Here I have collected elastic constant C44, mean nearest-neighbour distance, elastic constant C11 and density for 11 crystals of space group P-6m2. All values were calculated with PET-OMat-S, using UPET 0.3.1.

```
crystal    C44 (GPa)  mean nearest-neighbour distance (Å)  C11 (GPa)  density (g/cm³)
Ta2Nb2VN5     179.65                                 2.20      605.6             10.5
Fe11Ni        103.20                                 2.41      344.6              9.0
CoNi4Cu5       51.92                                 2.50      296.0              9.0
MnIn2FeO6      80.85                                 2.03      233.6              5.9
Co2SbP         59.17                                 2.39      209.7              7.7
Fe2GeSn        48.41                                 2.53      183.1              7.7
Al2NiCu        87.21                                 2.50      180.1              5.6
Mg2TeSe        16.47                                 2.86       88.4              4.4
La4TiAs4C      12.66                                 2.51       77.1              4.7
Ca3Te2Se       20.85                                 3.12       66.1              4.1
Na6CS           7.05                                 2.69       18.0              1.7
```

Broadly, a higher elastic constant C44 comes with a higher elastic constant C11 in this table, although the pattern is not strict. For Al2NiCu and CoNi4Cu5 the order is different: Al2NiCu has the higher elastic constant C44 (87.21 GPa versus 51.92 GPa), while its elastic constant C11 (180.1 GPa) is lower than that of CoNi4Cu5 (296.0 GPa). Of all entries, Ta2Nb2VN5 shows the highest elastic constant C44 (179.65 GPa) and Na6CS the lowest (7.05 GPa).